**Elastic constant C13, formation energy and density of crystals of space group P3m1**

The table lists the elastic constant C13, formation energy and density of 10 crystals of space group P3m1, calculated with PET-OMAD-S in UPET 0.3.1.

```
crystal     C13 (GPa)  formation energy (eV/atom)  density (g/cm³)
Zr2TaC2N       163.13                      -1.179            9.397
MgCdS2          42.53                      -1.028            3.527
TaNbC          131.96                      -0.601           11.540
Cd5HgSeS5       43.01                      -0.545            5.461
BePbSeS         20.37                      -0.490            5.695
Al2InBiAs2      34.13                      -0.145            5.398
AlIn2BiP2       38.77                      -0.120            5.420
ZrSiGeC         37.14                      -0.108            4.671
MgPbAs2         18.61                      -0.061            5.476
Si3Ge4Pb        32.21                       0.165            5.140
```

Where the formation energy is higher, the elastic constant C13 is mostly lower. ZrSiGeC and BePbSeS are one exception. ZrSiGeC has the higher formation energy of the two, -0.108 eV/atom compared with -0.490 eV/atom, while its elastic constant C13, 37.14 GPa, is higher than that of BePbSeS, 20.37 GPa. The elastic constant C13 ranges from 18.61 GPa for MgPbAs2 to 163.13 GPa for Zr2TaC2N.